## Computed density and mean nearest-neighbour distance of crystals that contain niobium

For 10 crystals that contain niobium, density and mean nearest-neighbour distance were computed with r2SCAN+D3(BJ)-ATM, using the unnamed plane-wave code, and are collected below.

| crystal | structure | density (g/cm³) | mean nearest-neighbour distance (Å) |
|---|---|---|---|
| K3Ta2NbS9 | P4/mmm | 4.232 | 2.6105 |
| NbSnS4 | P2/m | 4.267 | 2.4954 |
| NbWS4 | P-6m2 | 5.935 | 2.4385 |
| Nb2Br3Cl5 | P1 | 3.767 | 2.4367 |
| TaNbS5 | P1 | 4.511 | 2.3830 |
| NbBr2O | C2 | 4.811 | 2.2218 |
| YNbO4 | P-4m2 | 5.976 | 2.0914 |
| Ba3Nb2O8 | R-3m | 5.372 | 2.0271 |
| YNbO4 | P2_1 | 5.722 | 2.0151 |
| NbVO5 | Cm | 4.074 | 1.7594 |

YNbO4 (P-4m2) has the highest density of the set, 5.976 g/cm³, while the lowest density is that of Nb2Br3Cl5, 3.767 g/cm³. Knowing the density of a crystal here says little about its mean nearest-neighbour distance.